**Computed values for crystals that contain oxygen: formation energy, volume per atom and density**

For 8 crystals that contain oxygen we have calculated the formation energy, volume per atom and density with SevenNet-0, using SevenNet, and the results are collected in the following table. Unlike the other columns, the mean atomic mass is not calculated but follows from the formula alone.

| crystal | formation energy (eV/atom) | volume per atom (Å³) | mean atomic mass (u) | density (g/cm³) |
|---|---|---|---|---|
| Y2O3 (C2/m) | −3.54 | 14.14 | 45 | 5.30 |
| TiSnO4 (C2) | −2.21 | 24.24 | 38 | 2.63 |
| Sr3Sc2HfO9 (P-3m1) | −3.01 | 14.18 | 45 | 5.27 |
| MgZn2O3 (P3m1) | −1.87 | 12.37 | 34 | 4.54 |
| SrHfSi3O9 (P-6c2) | −3.10 | 13.96 | 35 | 4.20 |
| HfSiO4 (C2) | −3.11 | 23.35 | 45 | 3.21 |
| Na2MgC2O6 (R-3) | −1.94 | 10.90 | 17 | 2.64 |
| SiCO4 (P6_3mc) | −1.74 | 13.69 | 17 | 2.10 |

On the whole, the volume per atom is larger where the mean atomic mass is higher. This is a tendency, not a strict law. One departure from the rule is found in Y2O3, whose mean atomic mass of 45 u is higher than the 38 u of TiSnO4, while its volume per atom of 14.14 Å³ is smaller than the 24.24 Å³ of TiSnO4. The largest volume per atom in the table belongs to TiSnO4 (24.24 Å³), the smallest to Na2MgC2O6 (10.90 Å³).